Calculated densities of states near the Fermi level of crystals that contain tungsten

The table below gives the densities of states near the Fermi level of 16 crystals that contain tungsten, as calculated with PW91 in FLEUR MaX-R8.1. The calculations were done on structures that had previously been relaxed with PBEsol. Unlike the other columns, the mean atomic mass follows from the formula and not from the calculations. It cannot be concluded from these calculations that all of the crystals can be made. Some of them have so far existed only on paper.

| crystal | structure | DOS within 0.2 eV of the Fermi level (states/eV per atom) | mean atomic mass (u) |
|---|---|---|---|
| TiV2WSi4 | Pmm2 | 0.49 | 55.74 |
| WMo2Si6 | Immm | 0.08 | 60.47 |
| Zr4WC5 | R-3m | 0.24 | 60.88 |
| Nb2RuWC4 | Pmm2 | 0.41 | 64.85 |
| WMoSi4 | Cmmm | 0.08 | 65.36 |
| WO2 | rutile | 0.25 | 71.95 |
| HfTiWC3 | P3m1 | 0.26 | 74.37 |
| WP2 | C2/m | 0.27 | 81.93 |
| AlW | Cmm2 | 0.49 | 105.41 |
| NiW | R-3m | 1.08 | 121.27 |
| Ti2W3 | C2/m | 1.11 | 129.45 |
| NbW | Cmm2 | 0.63 | 138.37 |
| NbW2Mo | P4mm | 0.45 | 139.13 |
| WMo | CsCl type | 0.53 | 139.90 |
| W2Mo | Fmmm | 0.50 | 154.54 |
| W4Mo | R-3m | 0.50 | 166.26 |

The mean atomic mass and the density of states near the Fermi level broadly rise together: the crystals with a higher mean atomic mass mostly have a higher density of states near the Fermi level. This does not hold for WO2 and TiV2WSi4. The mean atomic mass of WO2 is higher (71.95 u against 55.74 u), but its density of states near the Fermi level is lower, at 0.25 states/eV per atom against 0.49 states/eV per atom. For the 3 crystals that contain silicon, the mean density of states near the Fermi level is 0.22 states/eV per atom. For the remaining ones, it is 0.52 states/eV per atom.